**Calculated work function and density of states near the Fermi level for films that contain silver**

The table below lists the work function and density of states near the Fermi level of 12 films that contain silver, all calculated with LDA in VASP 6.6.1. The calculations started from crystal structures that had been relaxed with PBE.

```
crystal            crystal structure                    film  work function (eV)  DOS within 0.2 eV of the Fermi level (states/eV per atom)
ZnAgPt2(110)                  P4/mmm                   8.1 Å                5.24                                                       0.48
Ag3Pd(100)                    I4/mmm                   8.2 Å                4.91                                                       0.29
Al5Cu5Ag3Ir2(100)                  –  8 Å, Ir at the surface                4.72                                                       0.42
NiCuAgSn(110)                  F-43m                   8.9 Å                4.68                                                       0.45
LiAgPdGe(110)                      –  9 Å, Pd at the surface                4.51                                                       0.33
LiAg2Ge(110)                 Heusler                  11.4 Å                4.51                                                       0.21
Al3Ag(010)                      P2/c                  11.5 Å                4.45                                                       0.38
LaAl3Ag(100)                    I4mm                  10.9 Å                4.13                                                       0.53
Zr2Ag(001)                    I4/mmm                  12.1 Å                4.01                                                       1.46
TiAg(100)                     P4/nmm                  10.2 Å                3.95                                                       0.84
Y3Ag2(100)                         –  8 Å, Ag at the surface                3.61                                                       1.33
LiY3Ag(100)                        –  8 Å, Li at the surface                3.34                                                       1.36
```

In this set, the density of states near the Fermi level was highest for Zr2Ag(001), with 1.46 states/eV per atom, and lowest for LiAg2Ge(110), with 0.21 states/eV per atom. On the whole, the work function was smaller where the density of states near the Fermi level was higher, although the tendency was not strict. Against this tendency, ZnAgPt2(110) had a higher density of states near the Fermi level than LiAg2Ge(110) (0.48 states/eV per atom against 0.21 states/eV per atom) but a work function that was larger (5.24 eV against 4.51 eV).